Calculated mean nearest-neighbour distance and surface energy of films with (10-10) faces that contain tin

Below are 14 films with (10-10) faces that contain tin. Their mean nearest-neighbour distance and surface energy were calculated with PET-MAD-S 1.6. The program was UPET.

| crystal | crystal structure | film | mean nearest-neighbour distance (Å) | surface energy (J/m²) |
|---|---|---|---|---|
| Li2SnF6(10-10) | P-31m | 8.7 Å | 1.939 | 0.38 |
| LiCu2Sn(10-10) | P6_3/mmc | 10.9 Å | 2.477 | 1.52 |
| CuPtSn2(10-10) | P-3m1 | 7.0 Å | 2.629 | 0.97 |
| CuAuSn2(10-10) | P-3m1 | 3.7 Å | 2.649 | 0.66 |
| PbSnS2(10-10) | R-3m | 7.1 Å | 2.669 | 0.26 |
| Sn2PbS3(10-10) | P-3m1 | 14.5 Å | 2.670 | 0.17 |
| CuAu2Sn3(10-10) | P-3m1 | 11.1 Å | 2.687 | 0.75 |
| CdAuSn2(10-10) | P-3m1 | 7.8 Å | 2.785 | 0.60 |
| KSnAs(10-10) | P6_3mc | 3.6 Å | 2.804 | 0.47 |
| AuSn(10-10) | NiAs type | 11.3 Å | 2.808 | 0.69 |
| GeSn(10-10) | NiAs type | 13.3 Å | 2.828 | 0.43 |
| Mg2Sn(10-10) | P-62m | 4.9 Å | 2.987 | 0.48 |
| La2Sn(10-10) | P6_3/mmc | 19.7 Å | 3.227 | 0.97 |
| Ba4CdHgSn2(10-10) | R-3m | 5.2 Å | 3.365 | 0.51 |

Ba4CdHgSn2(10-10) has the largest mean nearest-neighbour distance, with 3.365 Å. Li2SnF6(10-10) has the smallest, with 1.939 Å. The surface energy does not tell us much about the mean nearest-neighbour distance here.